The table lists the volumes per atom of 9 crystals of four elements, as calculated with PET-OMat-S+D3(BJ) in UPET. The mean atomic mass is not a result of the calculations, but follows directly from the formula.

| crystal | structure | volume per atom (Å³) | mean atomic mass (u) |
|---|---|---|---|
| SrCaTi2O6 | P4/mmm | 11.76 | 32 |
| ScAlCu2O4 | C2/m | 11.34 | 33 |
| YSc2Ga3N6 | C2 | 11.02 | 39 |
| Al4FeHgSe8 | F-43m | 21.80 | 71 |
| GaInSeS | Cm | 23.83 | 74 |
| MgZn3Sn2Se6 | P31m | 27.52 | 78 |
| HfSn2Se2S4 | P3m1 | 23.23 | 78 |
| Ga3In3Te2Se4 | Cm | 28.78 | 94 |
| GaAgTeSe | I2_12_12_1 | 27.38 | 96 |

The volume per atom is largest for Ga3In3Te2Se4, at 28.78 Å³, and smallest for YSc2Ga3N6, at 11.02 Å³. Crystals with a larger volume per atom tend to have a higher mean atomic mass as well.

One exception concerns SrCaTi2O6 and YSc2Ga3N6. The volume per atom is larger for SrCaTi2O6 (11.76 Å³) than for YSc2Ga3N6 (11.02 Å³), while the mean atomic mass of SrCaTi2O6, at 32 u, is lower than that of YSc2Ga3N6, at 39 u. The mean volume per atom is 25.42 Å³ for the 6 crystals that contain selenium and 11.37 Å³ for the others.